### The elastic constant C44, Young's modulus and mean nearest-neighbour distance of crystals that contain silicon

The table covers 11 crystals that contain silicon. Its columns give the elastic constant C44, Young's modulus and mean nearest-neighbour distance. Every value comes from a calculation with PBE in VASP 6.6.1.

```
crystal          structure  C44 (GPa)  Young's modulus (GPa)  mean nearest-neighbour distance (Å)
SiGe              wurtzite         45                 133.67                               2.4184
Si3Sb4               I-43d         10                  18.07                               2.6507
GeSiO3    cubic perovskite        187                 321.67                               1.9545
Si2Ge                P-3m1         52                 139.83                               2.3861
Ni3Si           Cu3Au type        131                 271.27                               2.4787
Si9Sn                  I-4         68                 137.47                               2.3905
Fe3RuSi4                R3        121                 315.69                               2.3028
NiSi2             fluorite         70                 127.97                               2.3595
WSiAs               P4/nmm         91                 205.45                               2.5795
Nb3Si                Pm-3n         71                 214.69                               2.6302
Ti2Si                 R-3m         89                  90.11                               2.4747
```

Where the elastic constant C44 is higher, the Young's modulus is mostly higher too. Check Ti2Si and Si2Ge for yourself. Ti2Si has the higher elastic constant C44 (89 GPa, against 52 GPa for Si2Ge), yet its Young's modulus (90.11 GPa) is lower than that of Si2Ge (139.83 GPa).